# Sheets that contain sulfur compared by layer spacing and energy above the bulk

Using VASP 6.6.1, the layer spacing and energy above the bulk of 11 sheets that contain sulfur were calculated with PBE+D3(BJ). The results are set out in the table below.

```json
[
  {"crystal": "ScGaS3", "form": "3 layers", "layer spacing (Å)": 9.0086, "energy above the bulk (J/m²)": 0.62},
  {"crystal": "TiS3", "form": "2 layers", "layer spacing (Å)": 8.6269, "energy above the bulk (J/m²)": 0.47},
  {"crystal": "In8Te2Se5S", "form": "2 layers", "layer spacing (Å)": 8.4353, "energy above the bulk (J/m²)": 0.31},
  {"crystal": "Ga3In3Se4S2", "form": "2 layers", "layer spacing (Å)": 8.0923, "energy above the bulk (J/m²)": 0.31},
  {"crystal": "GaTlSeS", "form": "2 layers", "layer spacing (Å)": 8.0171, "energy above the bulk (J/m²)": 0.34},
  {"crystal": "GaBiCS", "form": "3 layers", "layer spacing (Å)": 7.9861, "energy above the bulk (J/m²)": 0.42},
  {"crystal": "SnSeS", "form": "3 layers", "layer spacing (Å)": 5.9465, "energy above the bulk (J/m²)": 0.36},
  {"crystal": "ZrSnS4", "form": "2 layers", "layer spacing (Å)": 5.7946, "energy above the bulk (J/m²)": 0.37},
  {"crystal": "ZrHfS4", "form": "3 layers", "layer spacing (Å)": 5.7509, "energy above the bulk (J/m²)": 0.42},
  {"crystal": "ZrS2", "form": "5 layers", "layer spacing (Å)": 5.7218, "energy above the bulk (J/m²)": 0.43},
  {"crystal": "BeSnS2", "form": "3 layers", "layer spacing (Å)": 4.4598, "energy above the bulk (J/m²)": 0.46}
]
```

Looking down the column for layer spacing, we find the largest value for ScGaS3 (9.0086 Å) and the smallest for BeSnS2 (4.4598 Å). In this table, energy above the bulk and layer spacing show no clear relation to each other.